For 14 films that contain tellurium, the table gives the surface energy, minimum direct gap and ionisation energy, all calculated in Quantum ESPRESSO at the PBE level.

```
crystal             crystal structure    film  surface energy (J/m²)  minimum direct gap (eV)  ionisation energy (eV)
YTeF(100)                      P4/nmm  12.2 Å                  0.415                     0.91                   4.571
MgCd4TeS4(100)                  I-4m2   8.6 Å                  0.314                     1.13                   5.274
ZnBe3Te2S2(11-20)                 R3m   7.7 Å                  0.292                     2.51                   5.507
Zn5TeSeS3(100)                   Imm2   4.0 Å                  0.240                     1.81                   5.152
ZnTe(110)                 zinc blende   8.7 Å                  0.239                     1.76                   5.226
Mg2BeCd2Te5(11-20)                R3m   6.8 Å                  0.232                     1.88                   5.482
Zn5TeSe4(100)                   I-4m2   4.1 Å                  0.221                     1.96                   5.394
Mg2Zn2HgTe5(11-20)                R3m   9.1 Å                  0.208                     1.50                   5.405
Zn5Te3Se2(11-20)                  R3m   4.3 Å                  0.176                     2.33                   5.555
Pb2TeS(11-20)                    R-3m   4.4 Å                  0.159                     1.61                   4.854
SrCdGeTe4(100)                  P-42m   4.2 Å                  0.155                     1.43                   5.261
HgTe(110)                 zinc blende  11.8 Å                  0.117                     0.34                   4.913
GaTlTeSe(100)                  P4/mbm   8.5 Å                  0.115                     1.06                   5.463
Na2Au2TeSe(010)                  Amm2   9.3 Å                  0.040                     2.09                   5.176
```

In this table, the surface energy and the minimum direct gap don't seem to be related in any clear way. The highest surface energy in the table belongs to YTeF(100), at 0.415 J/m², and the lowest surface energy belongs to Na2Au2TeSe(010), at 0.040 J/m².